Numerical results for crystals of two elements: band gaps

Calculations with r2SCAN+D3(BJ) in VASP gave the band gaps of 11 crystals of two elements, which the table reports. The crystal structures were relaxed beforehand with PBE+D3(BJ). Unlike the other columns, the mean atomic mass comes directly from the formula.

```
crystal	structure	band gap (eV)	mean atomic mass (u)
Si5C3	R3m	0.00	22.1
CuCl2	P4/mmm	0.00	44.8
Ca2N	R-3m	0.00	31.4
InTe	P6_3/mmc	0.51	121.2
AgF2	Pbca	0.00	48.6
GaS	P6_3/mmc	1.84	50.9
AuBr	I4_1/amd	2.12	138.4
GaS	P6_3mc	1.82	50.9
GaTe	P6_3/mmc	0.25	98.7
GaSe	P6_3/mmc	1.30	74.3
SnP2	P2_1/m	0.00	60.2
```

Replacing one element by the next one down its group gives the series GaS (P6_3/mmc) 1.84 eV, GaSe 1.30 eV, GaTe 0.25 eV. The band gap decreases at each step. In most cases, a higher mean atomic mass goes with a larger band gap. GaTe and GaS (P6_3/mmc) depart from this tendency. The mean atomic mass of GaTe is higher (98.7 u against 50.9 u), but its band gap is smaller (0.25 eV against 1.84 eV). A mean band gap of 1.30 eV is found for the 4 crystals that contain gallium, compared with 0.38 eV for the rest.